For 8 crystals of space group P-62m that contain germanium I computed the formation energy, density, lattice parameter a and density of states near the Fermi level with LDA in GPAW, and the results are collected in the table below.

```
crystal      formation energy (eV/atom)  density (g/cm³)   a (Å)  DOS within 0.2 eV of the Fermi level (states/eV per atom)
W6Si2Ge                          0.0390             15.7  7.0308                                                      0.599
CaCdGe                          -0.5726              5.8  7.1204                                                      0.102
ScZnGe                          -0.5936              6.2  6.6441                                                      0.782
ScFeGe                          -0.6695              6.7  6.5654                                                      0.694
Ti6Si2Ge                        -0.7081              5.1  6.8040                                                      0.611
Ti3Co3Si2Ge                     -0.8137              6.6  5.9264                                                      0.728
ScRuGe                          -0.8428              7.9  6.8479                                                      0.306
Ti3Ir3Si2Ge                     -0.8899             11.0  6.2254                                                      0.674
```

Of all the entries, CaCdGe shows the largest lattice parameter a (7.1204 Å) and Ti3Co3Si2Ge the smallest (5.9264 Å). There is a general tendency for the density of states near the Fermi level to be lower where the lattice parameter a is larger, with some exceptions. One pair that goes against the trend is ScZnGe and Ti3Ir3Si2Ge. The lattice parameter a is 6.6441 Å for ScZnGe and 6.2254 Å for Ti3Ir3Si2Ge, while the density of states near the Fermi level is 0.782 states/eV per atom and 0.674 states/eV per atom, so the density of states near the Fermi level of ScZnGe is higher despite its larger lattice parameter a. Ti6Si2Ge and ScRuGe are close in lattice parameter a (6.8040 Å compared with 6.8479 Å) while their density of states near the Fermi level values, 0.611 states/eV per atom and 0.306 states/eV per atom, are well apart. Taking only the 3 crystals that contain titanium, the average lattice parameter a is 6.3186 Å, compared with 6.8417 Å for those that do not.